Below are the formation energy, bulk modulus, shear modulus and elastic constant C13 of 12 crystals of space group R3m that contain selenium. All values come from PET-OMat-S calculations run in UPET.

| crystal | formation energy (eV/atom) | bulk modulus (GPa) | shear modulus (GPa) | C13 (GPa) |
|---|---|---|---|---|
| ScZnAsSe | -0.78 | 50.8 | 12 | 40 |
| Mg7Te5Se2 | -0.97 | 36.2 | 12 | 23 |
| AuSnTeSe | -0.16 | 55.3 | 13 | 44 |
| Mg2Cd2TeSe3 | -0.85 | 41.3 | 15 | 28 |
| Zn3HgTe3Se | -0.40 | 41.0 | 18 | 25 |
| MgSnTeSe | -0.66 | 40.1 | 20 | 25 |
| Zn3Cd2SeS4 | -0.70 | 57.9 | 23 | 38 |
| Mg2Zn3SeS4 | -1.00 | 58.9 | 24 | 36 |
| In4CdP4Se | -0.30 | 55.2 | 27 | 31 |
| MgAl4As4Se | -0.61 | 61.5 | 33 | 31 |
| Be3CdSeS3 | -0.78 | 70.5 | 40 | 40 |
| Co3Sn2SeS | -0.29 | 97.3 | 56 | 59 |

Co3Sn2SeS has the highest bulk modulus, 97.3 GPa, while Mg7Te5Se2 has the lowest, 36.2 GPa. Crystals with a higher bulk modulus mostly have a higher shear modulus as well. ScZnAsSe and MgSnTeSe go against this tendency. The bulk modulus of ScZnAsSe is higher (50.8 GPa against 40.1 GPa), yet its shear modulus is lower: 12 GPa against 20 GPa.